Table: bulk modulus, Young's modulus and lattice thermal conductivity at 300 K for crystals of three elements

For 14 crystals of three elements we calculated the bulk modulus, Young's modulus and lattice thermal conductivity at 300 K with PET-OMat-S in UPET, and the results are in the table below.

| crystal | structure | bulk modulus (GPa) | Young's modulus (GPa) | lattice thermal conductivity at 300 K (W/(m K)) |
|---|---|---|---|---|
| MgHgTe2 | I-42d | 34.7 | 32.98 | 1.1 |
| CdHg2S3 | Imm2 | 50.1 | 46.57 | 1.3 |
| Zn5Te4Se | R3m | 44.7 | 54.28 | 7.5 |
| GaIn2As3 | I-4m2 | 51.5 | 70.14 | 13.3 |
| AlGa2Sb3 | I-4m2 | 47.2 | 73.92 | 27.2 |
| Ga6Sb5P | Pmm2 | 47.2 | 74.53 | 11.7 |
| BaCd2P2 | P-3m1 | 49.7 | 74.85 | 3.6 |
| Al6Sb5P | Pmm2 | 52.1 | 75.63 | 19.3 |
| Zn2SeS | P-4m2 | 61.5 | 78.98 | 15.4 |
| ScAuSn | half-Heusler | 86.7 | 103.31 | 8.0 |
| GaAlP2 | P3m1 | 79.3 | 118.12 | 47.5 |
| MgTiO3 | R3c | 151.8 | 191.64 | 9.3 |
| Ga6AsN5 | P31m | 135.7 | 209.95 | 38.2 |
| Al3PN2 | Cmc2_1 | 141.7 | 228.06 | 58.0 |

On the whole, the lattice thermal conductivity at 300 K and the Young's modulus go up together: a higher lattice thermal conductivity at 300 K tends to come with a higher Young's modulus. The trend breaks for AlGa2Sb3 and ScAuSn. AlGa2Sb3 has a lattice thermal conductivity at 300 K of 27.2 W/(m K) and ScAuSn one of 8.0 W/(m K), yet the Young's modulus is 73.92 GPa for AlGa2Sb3 and 103.31 GPa for ScAuSn, so lower for AlGa2Sb3. The 4 crystals that contain aluminium have a mean lattice thermal conductivity at 300 K of 38.0 W/(m K), the others one of 10.9 W/(m K).